**The lattice parameter a, formation energy, density of states near the Fermi level and density of crystals of space group P3m1 that contain selenium**

Here we compare 11 crystals of space group P3m1 that contain selenium. For each, the table gives the lattice parameter a, formation energy, density of states near the Fermi level and density. These were calculated with rev-vdW-DF2, using VASP.

```
crystal       a (Å)  formation energy (eV/atom)  DOS within 0.2 eV of the Fermi level (states/eV per atom)  density (g/cm³)
NbMoTe2Se2   3.4917                     -0.5378                                                      0.578            7.085
V2TeSeS2     3.3087                     -0.7606                                                      0.545            5.196
ZrMoTe2SeS   3.5123                     -0.7188                                                      0.523            6.387
Nb2PtSe4S2   3.5139                     -0.7398                                                      0.497            6.721
NbWSeS3      3.2801                     -0.9825                                                      0.463            6.507
Pt3Te2Se4    3.8922                     -0.3631                                                      0.347            9.730
PtTeSe       3.9410                     -0.3699                                                      0.344            9.826
Ti2MoSe4S2   3.4069                     -1.0081                                                      0.315            5.264
HfWSe3S      3.4416                     -0.9064                                                      0.225            7.998
Hf2PtTe2Se4  3.7861                     -0.8352                                                      0.191            8.265
Cd2SnTe2Se   4.2908                     -0.3577                                                      0.142            6.783
```

The largest lattice parameter a in the table is that of Cd2SnTe2Se. The smallest is that of NbWSeS3. The formation energy and the lattice parameter a tend to go together. A higher formation energy mostly comes with a larger lattice parameter a. NbMoTe2Se2 and Hf2PtTe2Se4 do not fit the tendency. NbMoTe2Se2 has a higher formation energy (-0.5378 eV/atom, against -0.8352 eV/atom for Hf2PtTe2Se4). Its lattice parameter a is smaller all the same (3.4917 Å, against 3.7861 Å). The mean lattice parameter a is 3.4106 Å for the 6 crystals that contain sulfur. It is 3.8804 Å for the others.